This table covers 20 crystals of four elements and gives minimum optical phonon frequency, volume per atom and maximum zone-centre phonon frequency without LO shift for each. The values come from MACE-MPA-0 calculations run in MACE.

| crystal | structure | min. optical phonon at Γ (cm⁻¹) | volume per atom (Å³) | max. phonon at Γ, no LO shift (cm⁻¹) |
|---|---|---|---|---|
| SrZrAl2O6 | R32 | -236 | 10.53 | 765.8 |
| Y2ScAlO6 | I4/m | -208 | 11.51 | 753.0 |
| Zr4HfVN6 | Pm | 81 | 11.65 | 509.2 |
| RbMgBO3 | P6_3/mmc | 86 | 12.05 | 1054.4 |
| LuYSc2O6 | P4/mmm | -226 | 12.82 | 827.0 |
| Ta2VSiC2 | I4mm | 69 | 13.12 | 573.1 |
| Y2SiGeO7 | Pm | 90 | 13.83 | 948.0 |
| BaCaMg2O4 | P4/mmm | -171 | 14.56 | 523.0 |
| CoIrAsP | Pmm2 | -121 | 14.63 | 337.8 |
| EuTiSO2 | P4/mmm | -193 | 15.15 | 406.5 |
| Pt3IrSi3Ge | Pm | 39 | 15.39 | 382.1 |
| Zr3Ti4NbSi8 | Pmm2 | -53 | 16.11 | 363.4 |
| CdGeAs4C2 | P-6m2 | -134 | 17.28 | 384.6 |
| La2ZrPbO6 | R32 | -248 | 17.35 | 680.7 |
| CaZnAl8Co2 | Cmmm | 63 | 17.36 | 447.5 |
| ZnCdSn2O4 | Imm2 | 61 | 19.30 | 516.0 |
| La2NbCoS6 | P4/mmm | -164 | 20.43 | 393.3 |
| KLaHf2S6 | P4/mmm | -86 | 24.17 | 412.1 |
| Zn2InAgSe4 | Cm | 29 | 26.32 | 215.8 |
| Zr2HfTiSe8 | C222 | -90 | 26.73 | 204.3 |

Where the volume per atom is larger, the maximum zone-centre phonon frequency without LO shift is mostly lower. One exception is ZnCdSn2O4. Its volume per atom is larger than that of CoIrAsP, 19.30 Å³ against 14.63 Å³. Yet its maximum zone-centre phonon frequency without LO shift is higher, 516.0 cm⁻¹ against 337.8 cm⁻¹. The maximum zone-centre phonon frequency without LO shift of RbMgBO3 is the highest here, at 1054.4 cm⁻¹. That of Zr2HfTiSe8 is the lowest, at 204.3 cm⁻¹. The crystals that contain yttrium, 3 of them, have a mean maximum zone-centre phonon frequency without LO shift of 842.7 cm⁻¹. For those that do not, it is 480.6 cm⁻¹.

The table lists imaginary frequencies as negative numbers. A structure with such a mode is not stable as given.